Table lists 13 films with (010) faces with work function and surface energy, calculated with PBEsol in GPAW 26.7.0.

```
crystal        crystal structure    film  work function (eV)  surface energy (J/m²)
PdPt5Ge3(010)               Amm2  17.6 Å                 5.1                   1.60
WMo3(010)                   Cmmm   6.7 Å                 4.8                   3.29
TaW2Mo(010)                 Cmm2  11.3 Å                 4.8                   3.24
Ga3SbAs2(010)               Imm2   6.2 Å                 4.7                   0.69
Ta2SeC(010)                 Imm2   6.4 Å                 4.7                   1.74
PtGe2(010)                  Pnnm   6.2 Å                 4.6                   1.23
TiPdSi2(010)              P2_1/m   7.0 Å                 4.5                   1.58
CuPtSn2(010)                Pnnm  10.5 Å                 4.5                   1.06
PdSn(010)                   Pnma   5.9 Å                 4.4                   1.21
TaNbP2(010)                   Pc  14.1 Å                 4.1                   2.63
CdAuSn8(010)                C222  17.7 Å                 4.1                   0.49
GaIn2(010)                  Fmmm  11.9 Å                 4.0                   0.48
NaLiGa8(010)                C2/m   4.2 Å                 3.8                   0.68
```

The highest surface energy belongs to WMo3(010) (3.29 J/m²) and the lowest to GaIn2(010) (0.48 J/m²). In most rows a higher surface energy goes with a larger work function.

Exception: TaNbP2(010) has the higher surface energy (2.63 J/m² vs 0.69 J/m² for Ga3SbAs2(010)), but its work function is smaller (4.1 eV vs 4.7 eV). The 3 crystals that contain tantalum average 2.54 J/m² in surface energy. The others average 1.23 J/m².